For this table I ran the unnamed code with r2SCAN on 13 oxygen-doped crystals that contain nitrogen and took their maximum gap near the Fermi level, substitution energy and distance to the site's neighbours from the output.

| crystal | crystal structure | defect | max. gap near the Fermi level (eV) | substitution energy (eV) | mean distance to neighbours (Å) |
|---|---|---|---|---|---|
| Ga3AlN4 | P3m1 | O-doped, cell of 32 atoms | 2.41 | -0.37 | 2.01 |
| MgZnSi2N4 | P2_1 | O-doped, cell of 32 atoms | 3.42 | 0.27 | 1.71 |
| Si2GeN4 | Imma | O-doped, cell of 28 atoms | 2.34 | -0.43 | 2.02 |
| Ga5InN6 | P3m1 | O-doped, cell of 36 atoms | 0.51 | -0.91 | 2.05 |
| Al2InN3 | Cm | O-doped, cell of 36 atoms | 1.89 | -1.58 | 2.01 |
| ScInN2 | P4/mmm | O-doped, cell of 32 atoms | 0.85 | -2.45 | 2.34 |
| YN | P6_3/mmc | O-doped, cell of 48 atoms | 1.18 | -2.85 | 2.40 |
| SiGe5N8 | Cc | O-doped, cell of 28 atoms | 2.76 | -0.02 | 1.91 |
| SrN6 | Fddd | O-doped, cell of 42 atoms | 1.81 | -0.57 | 1.31 |
| Sc3InN4 | P4/mmm | O-doped, cell of 32 atoms | 0.75 | -2.70 | 2.31 |
| Li4HN | I4_1/a | O-doped, cell of 24 atoms | 2.09 | -2.31 | 2.05 |
| Sc4AlN5 | I4/m | O-doped, cell of 30 atoms | 0.81 | -3.02 | 2.27 |
| Ge3N4 | I-43d | O-doped, cell of 28 atoms | 1.81 | -0.24 | 1.93 |

- The maximum gap near the Fermi level ranges from 0.51 eV for O-doped Ga5InN6 up to 3.42 eV for O-doped MgZnSi2N4.
- I see a general trend: a larger maximum gap near the Fermi level usually comes with a higher substitution energy.
- Compare O-doped YN with O-doped Ga5InN6. The maximum gap near the Fermi level of O-doped YN is 1.18 eV, that of O-doped Ga5InN6 0.51 eV, but the substitution energy of O-doped YN, -2.85 eV, is lower than that of O-doped Ga5InN6, -0.91 eV.

All defects here are neutral. I computed their energies with atoms exchanged with the pure elements.